Work function and maximum atomic spin moment, calculated for films that contain selenium

Listed below are work function and maximum atomic spin moment of 10 films that contain selenium. All values were calculated with r2SCAN using the unnamed plane-wave code. The crystal structures were relaxed beforehand with PBEsol.

| crystal | crystal structure | film | work function (eV) | max. spin moment of an atom (μB) |
|---|---|---|---|---|
| Ti3SeO5(110) | – | 10 Å, Se at the surface | 5.650 | 0.27 |
| V5Se2O8(100) | – | 11 Å, Se at the surface | 5.423 | 1.10 |
| Hf2V2SeO7(010) | – | 13 Å, Se at the surface | 5.500 | 1.11 |
| V2SeO3(100) | – | 9 Å, Se at the surface | 5.416 | 1.17 |
| HfVSe4(001) | P2_1/c | 11.9 Å | 5.377 | 1.64 |
| ZrVSe4(010) | Pc | 12.6 Å | 5.544 | 1.65 |
| La2Co2Se2O3(100) | I4/mmm | 4.0 Å | 4.577 | 2.17 |
| MnSe2(001) | – | 9 Å, Se at the surface | 4.786 | 3.53 |
| MnFeSeS(11-20) | R3m | 5.2 Å | 4.316 | 3.75 |
| Mn3Te2Se4(001) | – | 9 Å, Te at the surface | 4.745 | 3.76 |

Mn3Te2Se4(001) has the largest maximum atomic spin moment in the table, 3.76 μB. The smallest belongs to Ti3SeO5(110), with 0.27 μB. Broadly, maximum atomic spin moment falls as work function rises.

ZrVSe4(010) and V5Se2O8(100) go against this tendency. The work function of ZrVSe4(010) is 5.544 eV and that of V5Se2O8(100) is 5.423 eV, but the maximum atomic spin moment of ZrVSe4(010), 1.65 μB, is larger than that of V5Se2O8(100), 1.10 μB. Split by whether they contain manganese, the crystals give mean maximum atomic spin moments of 3.68 μB for the 3 that do and 1.30 μB for the others.